Results for films that contain nitrogen: work function and surface energy

Calculations with PBEsol in the unnamed code gave the work function and surface energy of 17 films that contain nitrogen. These values are collected in the table.

```
crystal           crystal structure    film  work function (eV)  surface energy (J/m²)
Ti2CN(010)                     C2/m   6.0 Å               3.753                   3.49
ZrHfNbN3(11-20)                P3m1   6.3 Å               3.186                   2.79
Ti4C3N(11-20)                  R-3m   6.0 Å               3.583                   3.71
HfTi3N4(010)                   C2/m   6.1 Å               3.303                   3.03
Ta2N(10-10)                   P-31m  18.2 Å               4.131                   3.17
Zr2CN(110)                   P4/mmm  11.5 Å               2.951                   1.68
ZrTi5N6(100)                   C2/m   6.4 Å               3.069                   1.71
ZrTiN2(110)                  P4/mmm  11.0 Å               2.546                   1.47
ZrTaNb2N4(11-20)               P3m1   4.5 Å               3.938                   2.75
NbWCN(11-20)                   P3m1   5.8 Å               4.353                   3.52
InAlN2(11-20)                  R-3m   6.2 Å               4.681                   1.85
Sc4InN5(100)                   C2/m  13.8 Å               3.455                   3.32
ZrHfN2(110)                  P4/mmm   9.1 Å               2.219                   1.70
TiN(001)                  rock salt  14.7 Å               2.915                   1.55
Ti6NO(10-10)                  P-31c   8.9 Å               3.227                   2.16
Y2ScGaN4(010)                    Cm   4.9 Å               3.775                   2.41
Nb4CN2(100)                   I-4m2   4.4 Å               3.357                   1.86
```

The work function tends to follow the surface energy. It is mostly larger where the surface energy is higher. Check Sc4InN5(100) and InAlN2(11-20) for yourself. Sc4InN5(100) has the higher surface energy (3.32 J/m², against 1.85 J/m² for InAlN2(11-20)), yet its work function (3.455 eV) is smaller than that of InAlN2(11-20) (4.681 eV). With 1.85 J/m² and 1.86 J/m², the surface energy of InAlN2(11-20) and Nb4CN2(100) is nearly the same. The work function of InAlN2(11-20) is 4.681 eV, that of Nb4CN2(100) is 3.357 eV. Of the crystals listed, 6 contain zirconium. Their work function averages 2.985 eV, against 3.685 eV for the others.